Below are minimum direct gap and electron affinity of 17 films that contain phosphorus. None of the values is measured. They were computed in VASP with LDA. Structure relaxation used a different method: r2SCAN.

\begin{tabular}{lrrrr}
\hline
crystal & crystal structure & film & minimum direct gap (eV) & electron affinity (eV) \\
\hline
Ga5AsP3N(100) & Imm2 & 7.5 Å & 0.42 & 4.73 \\
HgP4(010) & P2\_1/c & 15.6 Å & 0.47 & 4.69 \\
In3SbAsP(100) & Imm2 & 8.7 Å & 0.53 & 4.35 \\
Al2GaIn2P5(11-20) & R3m & 6.0 Å & 0.63 & 5.06 \\
In3AsPN(11-20) & P3m1 & 7.9 Å & 0.63 & 4.72 \\
In3AsP2(010) & Imm2 & 12.6 Å & 0.69 & 4.53 \\
Al2SbP(11-20) & P3m1 & 18.4 Å & 0.76 & 4.15 \\
ZnSnAsP(010) & Cc & 8.1 Å & 0.91 & 4.67 \\
Al3GaP2N2(11-20) & P3m1 & 8.7 Å & 0.92 & 4.37 \\
B2PN(11-20) & R3m & 8.7 Å & 0.95 & 4.88 \\
AlGa3PN3(010) & Cm & 8.3 Å & 1.19 & 4.12 \\
Al4GaAsP4(11-20) & R3m & 7.8 Å & 1.48 & 4.50 \\
Ga3As2P(100) & I-4m2 & 4.0 Å & 1.50 & 3.95 \\
Al4As3P(010) & Cm & 7.9 Å & 1.75 & 4.02 \\
Al4SbAsP2(11-20) & R3m & 4.1 Å & 1.95 & 3.93 \\
Ga2PN(11-20) & R3m & 3.5 Å & 2.44 & 3.63 \\
BiPO4(001) & Cmcm & 14.4 Å & 3.76 & 3.76 \\
\hline
\end{tabular}

The electron affinity and the minimum direct gap tend to move in opposite directions. Crystals with a larger electron affinity mostly have a smaller minimum direct gap. B2PN(11-20) goes against this trend. Its electron affinity is larger than that of In3SbAsP(100), 4.88 eV against 4.35 eV. Yet its minimum direct gap is larger, 0.95 eV against 0.53 eV. The largest electron affinity belongs to Al2GaIn2P5(11-20), at 5.06 eV. The smallest belongs to Ga2PN(11-20), at 3.63 eV. The 4 crystals that contain indium have a mean electron affinity of 4.67 eV. The others average 4.26 eV.